### Ionisation energy, electron affinity and band gap for a set of films that contain selenium

The table lists 8 films that contain selenium with their ionisation energy, electron affinity and band gap. All values were calculated with PBEsol+D3 in GPAW. The structures used here come from an earlier relaxation with r2SCAN.

```
crystal            crystal structure    film  ionisation energy (eV)  electron affinity (eV)  band gap (eV)
NaInSe2(11-20)                  R-3m   9.9 Å                     4.9                    3.97          0.976
Mg5Te3Se2(100)                  C2/m   9.2 Å                     5.2                    3.66          1.563
ZnHgTeSe(11-20)                  R3m   6.4 Å                     5.3                    4.08          1.208
MgCd2Te2Se(11-20)               P3m1   8.9 Å                     5.6                    3.84          1.723
BeCd4Te3Se2(010)                  Cm   4.3 Å                     5.6                    3.30          2.336
GaAgSe2(110)                   I-42d   8.4 Å                     5.7                    4.31          1.401
Cd5SeS4(100)                    Imm2   4.2 Å                     6.0                    3.76          2.222
MgSe(11-20)                 wurtzite  10.5 Å                     6.2                    3.43          2.784
```

Crystals with a larger electron affinity mostly have a smaller band gap. There are exceptions. Compare GaAgSe2(110) and NaInSe2(11-20): electron affinity 4.31 eV and 3.97 eV, band gap 1.401 eV and 0.976 eV. Here the crystal with the larger electron affinity has the larger band gap, against the trend. The electron affinity ranges from 3.30 eV for BeCd4Te3Se2(010) to 4.31 eV for GaAgSe2(110).